Computed ionisation energy, electron affinity and band gap for a set of films that contain nitrogen

This entry collects ionisation energy, electron affinity and band gap for 16 films that contain nitrogen. The values come from PBEsol calculations carried out in GPAW. Structural relaxation was carried out separately, with PBE, before these values were calculated.

```
crystal,crystal structure,film,ionisation energy (eV),electron affinity (eV),band gap (eV)
ScN(001),rock salt,4.5 Å,3.442,3.0,0.4
AlIn2N3(100),–,"10 Å, In at the surface",5.258,4.5,0.8
Al2Ga2AsN3(010),Cm,8.4 Å,4.890,4.0,0.9
ScAlN2(11-20),–,"9 Å, Al at the surface",3.833,2.9,0.9
Ga2PN(11-20),P3m1,7.1 Å,5.377,4.3,1.0
ZnGeN2(100),Pna2_1,8.3 Å,5.597,4.5,1.1
ScInN2(11-20),–,"7 Å, Sc at the surface",3.811,2.5,1.3
AlBPN(11-20),P3m1,11.1 Å,4.959,3.5,1.5
NbNO(110),I4_1md,5.6 Å,6.435,4.6,1.8
Sc2GaN3(10-10),P-3m1,5.5 Å,5.424,3.4,2.0
AlBN2(010),Cm,8.2 Å,4.813,2.8,2.1
GaAlN2(11-20),P3m1,7.9 Å,5.760,3.7,2.1
BN(110),zinc blende,9.0 Å,6.698,4.5,2.2
GaAl3N4(11-20),P3m1,7.9 Å,5.719,3.4,2.3
AlN(10-10),wurtzite,5.4 Å,5.730,3.2,2.5
Si2N2O(010),Cmc2_1,8.3 Å,6.576,3.6,3.0
```

Where the band gap is larger, the ionisation energy is usually higher too, although the relation is not strict. Compare AlBN2(010) and ZnGeN2(100): the band gap is larger for AlBN2(010) (2.1 eV as opposed to 1.1 eV), yet the ionisation energy of AlBN2(010) is lower, at 4.813 eV against 5.597 eV. The band gap is largest for Si2N2O(010), at 3.0 eV, and smallest for ScN(001), at 0.4 eV.